## Table of bulk modulus and formation energy, crystals of space group Cmc2_1 that contain arsenic

Below are 8 crystals of space group Cmc2_1 that contain arsenic. For each, bulk modulus and formation energy were calculated with PBEsol, using VASP.

| crystal | bulk modulus (GPa) | formation energy (eV/atom) |
|---|---|---|
| B3AsP2 | 160.0 | -0.280 |
| Al3As2N | 101.6 | -0.674 |
| Ga3As2N | 95.2 | -0.303 |
| Al3As2P | 77.0 | -0.476 |
| Al3SbAs2 | 65.4 | -0.310 |
| BaCa2As2 | 39.1 | -1.140 |
| Ba2PbAs2 | 32.9 | -0.831 |
| Si2As2O | 32.0 | -0.693 |

The formation energy is highest for B3AsP2 (-0.280 eV/atom) and lowest for BaCa2As2 (-1.140 eV/atom). Crystals with a higher formation energy mostly have a higher bulk modulus as well. Al3SbAs2 does not follow this. Its formation energy is higher than that of Al3As2N, -0.310 eV/atom against -0.674 eV/atom. Yet its bulk modulus is lower: 65.4 GPa against 101.6 GPa.